Computed minimum direct gaps: crystals that contain tungsten

For this exercise we took 13 crystals that contain tungsten and calculated their minimum direct gaps with HSE06, using the unnamed code. The results are in the table. The structures used here came from an earlier relaxation with PBE+D3(BJ). We did not calculate the mean atomic mass. It came straight from the formula of each crystal.

```
crystal     structure  mean atomic mass (u)  minimum direct gap (eV)
W2Te3Se          P3m1                   138                    1.364
WSeS            P-3m1                    98                    2.241
WMoSe2S2         P3m1                    84                    1.949
W2Mo2Se5S3       P3m1                    88                    0.988
WSe3           P4/ncc                   105                    0.750
WMoTe4          P-6m2                   132                    1.449
WMoSe2S2           Pm                    84                    1.711
WMoSe4           C2/m                    99                    1.693
W3MoS8           Imm2                    75                    2.095
W2Te3Se         P-3m1                   138                    0.955
W2Se3S           P3m1                   106                    1.766
WMoS4            C2/m                    68                    2.119
WMoSe4          P-6m2                    99                    1.770
```

When we sorted the crystals by mean atomic mass, the minimum direct gap mostly went the other way: where the mean atomic mass was higher, the minimum direct gap was usually smaller. Not all crystals followed this. Compared with W2Mo2Se5S3, W2Se3S had a higher mean atomic mass, 106 u against 88 u, and still a larger minimum direct gap, 1.766 eV against 0.988 eV. We compared WSe3 and W2Se3S, which had nearly the same mean atomic mass: 105 u and 106 u. Their minimum direct gap came out clearly different, at 0.750 eV and 1.766 eV. It was also useful to average by group. For the 7 crystals that contain sulfur, the mean minimum direct gap came to 1.838 eV, compared with 1.330 eV for the remaining crystals.